Listed: band gap and electron affinity of 7 films that contain aluminium. All values were calculated with PBEsol in PySCF 2.15.1. Geometries: relaxed earlier with PBE.

| crystal | crystal structure | film | band gap (eV) | electron affinity (eV) |
|---|---|---|---|---|
| Al2SbAs(11-20) | R3m | 10.6 Å | 0.47 | 4.42 |
| AlGa2SbP2(100) | I-4m2 | 4.1 Å | 0.89 | 3.95 |
| AlInSbAs(11-20) | R3m | 6.6 Å | 0.28 | 4.61 |
| Al5Sb2As3(110) | – | 10 Å, Sb at the surface | 0.21 | 4.47 |
| AlAs(110) | – | 10 Å, As at the surface | 0.75 | 4.46 |
| AlIn4Sb3As2(11-20) | R3m | 9.0 Å | 0.75 | 4.01 |
| Al5SbAs3P(010) | Imm2 | 8.2 Å | 0.68 | 4.21 |

The largest band gap in the table is found for AlGa2SbP2(100) (0.89 eV), the smallest for Al5Sb2As3(110) (0.21 eV). A larger electron affinity tends to go with a smaller band gap, though not in every case. AlAs(110) and Al5SbAs3P(010) run against this. AlAs(110) has the larger electron affinity (4.46 eV against 4.21 eV), but its band gap, 0.75 eV, is larger than the 0.68 eV of Al5SbAs3P(010).